## Calculated surface energy and mean nearest-neighbour distance of films that contain magnesium

Below are the surface energy and mean nearest-neighbour distance of 13 films that contain magnesium. They were calculated with PET-MAD-S 1.6. The program was UPET.

| crystal | crystal structure | film | surface energy (J/m²) | mean nearest-neighbour distance (Å) |
|---|---|---|---|---|
| MgV2O6(010) | C2/m | 5.2 Å | 0.456 | 1.7177 |
| MgSiN2(100) | Pna2_1 | 5.3 Å | 1.898 | 1.7399 |
| MgSiO3(100) | Pnma | 4.9 Å | 1.279 | 1.7592 |
| MgZnO2(010) | Cm | 8.3 Å | 1.366 | 1.9175 |
| Mg3Br4F2(100) | I4/mmm | 11.6 Å | 0.187 | 2.2575 |
| Mg3ZnSe4(11-20) | R-3m | 5.7 Å | 0.897 | 2.5279 |
| MgCd2HgSe4(010) | Cm | 10.7 Å | 0.373 | 2.5858 |
| MgPbTeSe(11-20) | R3m | 6.4 Å | 0.501 | 2.7392 |
| MgHg4Te5(100) | I-4m2 | 9.2 Å | 0.227 | 2.7809 |
| MgTe(11-20) | NiAs type | 8.4 Å | 0.216 | 2.8703 |
| LiMg2(10-10) | R32 | 6.3 Å | 0.742 | 3.0485 |
| Mg3Bi(111) | Cu3Au type | 10.5 Å | 0.478 | 3.1992 |
| LuMg(11-20) | WC type | 9.8 Å | 1.016 | 3.2166 |

Sorting these crystals by mean nearest-neighbour distance gives no clear pattern in the surface energy.